Point defects in crystals that contain silicon: distance to the site's neighbours and change in volume per atom

Listed here are 19 point defects in crystals that contain silicon with their distance to the site's neighbours and change in volume per atom, all calculated with MACE-MPA-0 using MACE.

| crystal | crystal structure | defect | mean distance to neighbours (Å) | change in volume (%) |
|---|---|---|---|---|
| Si3N4 | P31c | Al-doped, cell of 28 atoms | 1.842 | 1.0 |
| Si3GeO8 | Cmmm | B-doped, cell of 48 atoms | 1.957 | 0.7 |
| SiO2 | Pna2_1 | 25% Sb | 1.991 | 6.8 |
| Si5Ge | P2/m | 5% B | 2.087 | -3.9 |
| TaSi4C5 | P3m1 | Lu-doped, cell of 40 atoms | 2.244 | 1.7 |
| Si3Ge | R3m | 2.08% Ga, +1% biaxial strain in the (0001) plane | 2.404 | 0.1 |
| Ni3IrSi2Ge2 | Pm | 25% As | 2.506 | 1.9 |
| Ti3Co3SiGe2 | P-62m | 16.7% As | 2.547 | -0.3 |
| Si7C | P-4m2 | Mg-doped, cell of 32 atoms | 2.556 | 0.8 |
| Ni3Si | R-3m | 8.33% Au, +1.2% biaxial strain in the (111) plane | 2.575 | 2.8 |
| Si7Ge | R-3m | 14.3% As, +0.8% biaxial strain in the (0001) plane | 2.604 | 0.1 |
| PdPtSi2 | Pmn2_1 | 25% Zn | 2.651 | -0.1 |
| SiGe | Cm | 8.33% Bi | 2.670 | 2.7 |
| WSiGe | P4/mmm | 25% Zn | 2.696 | 1.3 |
| Zr2Pt2SiGe | R3m | Au-doped, cell of 24 atoms | 2.700 | 0.6 |
| SiGe2Sn | R3m | 14.3% Bi | 2.706 | 0.8 |
| Si2GeSn | R3m | 14.3% Sb, −2.4% biaxial strain in the (0001) plane | 2.716 | 1.3 |
| Y2AlSi2 | Immm | 14.3% In | 2.741 | 1.1 |
| TiSi2 | Fddd | 6.25% Mg | 2.748 | 0.6 |

Within this set of crystals, the distance to the site's neighbours cannot be read off from the change in volume per atom. The largest distance to the site's neighbours in the table belongs to TiSi2 with 6.25% Mg, at 2.748 Å, and the smallest to Al-doped Si3N4, at 1.842 Å.